## Elastic constant C33, elastic constant C44 and band gap for a set of crystals of space group I-4m2

The elastic constant C33, elastic constant C44 and band gap listed here for 8 crystals of space group I-4m2 are calculated values. We obtained them with PBEsol+D3(BJ) in SIESTA.

```json
[
  {"crystal": "Mg2HgTe2Se", "C33 (GPa)": 44, "C44 (GPa)": 15.6, "band gap (eV)": 1.0},
  {"crystal": "Cd4HgSe5", "C33 (GPa)": 66, "C44 (GPa)": 19.7, "band gap (eV)": 0.3},
  {"crystal": "MgCd4Se5", "C33 (GPa)": 64, "C44 (GPa)": 20.6, "band gap (eV)": 1.0},
  {"crystal": "Zn2HgTe2Se", "C33 (GPa)": 65, "C44 (GPa)": 22.1, "band gap (eV)": 0.4},
  {"crystal": "Mg4CdSe3S2", "C33 (GPa)": 60, "C44 (GPa)": 22.6, "band gap (eV)": 2.2},
  {"crystal": "Zn5Te2S3", "C33 (GPa)": 81, "C44 (GPa)": 28.6, "band gap (eV)": 1.3},
  {"crystal": "Zn4CdSe3S2", "C33 (GPa)": 100, "C44 (GPa)": 34.4, "band gap (eV)": 1.4},
  {"crystal": "Al5As2P3", "C33 (GPa)": 120, "C44 (GPa)": 56.0, "band gap (eV)": 1.3}
]
```

Across the table, a higher elastic constant C44 tends to go with a larger band gap. Al5As2P3 and Mg4CdSe3S2 go against this tendency. Al5As2P3 has the higher elastic constant C44 of the two (56.0 GPa against 22.6 GPa), yet its band gap (1.3 eV) is smaller than that of Mg4CdSe3S2 (2.2 eV). The mean band gap is 0.6 eV among the 3 crystals that contain mercury and 1.4 eV among the others. Calculations of this kind do not tell us whether all of these crystals can actually be made. Some of them exist only on paper.